# Minimum direct gap and maximum zone-centre phonon frequency without LO shift of crystals of four elements

The table lists the minimum direct gap and maximum zone-centre phonon frequency without LO shift of 17 crystals of four elements, calculated with PBE in GPAW 26.7.0.

| crystal | minimum direct gap (eV) | max. phonon at Γ, no LO shift (cm⁻¹) |
|---|---|---|
| HfSiGe2O8 (P2) | 2.69 | 806 |
| BaSrHf2O6 (Imm2) | 3.90 | 791 |
| CaTi2PbO6 (Pmm2) | 2.91 | 759 |
| Ba2NbBiO6 (Fm-3m) | 2.22 | 747 |
| Cs2TaNbO6 (Fm-3m) | 1.60 | 728 |
| HgPb2TeO6 (Fm-3m) | 0.24 | 698 |
| LaTiBiO6 (P312) | 1.92 | 614 |
| CaHfSO2 (P4/mmm) | 2.80 | 567 |
| MgZnIn4O8 (F-43m) | 1.53 | 563 |
| LiGaSeS (I2_12_12_1) | 2.41 | 350 |
| AlGaInAs3 (Imm2) | 0.30 | 349 |
| Li2ScBiS4 (C2/m) | 1.82 | 306 |
| Zn4TeSeS2 (Cm) | 0.93 | 295 |
| NaScTeS (R3m) | 1.22 | 286 |
| KBa2PCl2 (P-6m2) | 1.38 | 248 |
| Cs2InAuBr6 (I4/mmm) | 1.37 | 206 |
| Ge2SnTe2Se (P3m1) | 0.54 | 172 |

Crystals with a larger minimum direct gap mostly had a higher maximum zone-centre phonon frequency without LO shift as well. Against this tendency, the maximum zone-centre phonon frequency without LO shift of Li2ScBiS4 (306 cm⁻¹) was lower than that of HgPb2TeO6 (698 cm⁻¹), even though its minimum direct gap was larger (1.82 eV against 0.24 eV). BaSrHf2O6 had the largest minimum direct gap in the table (3.90 eV), and HgPb2TeO6 had the smallest minimum direct gap (0.24 eV).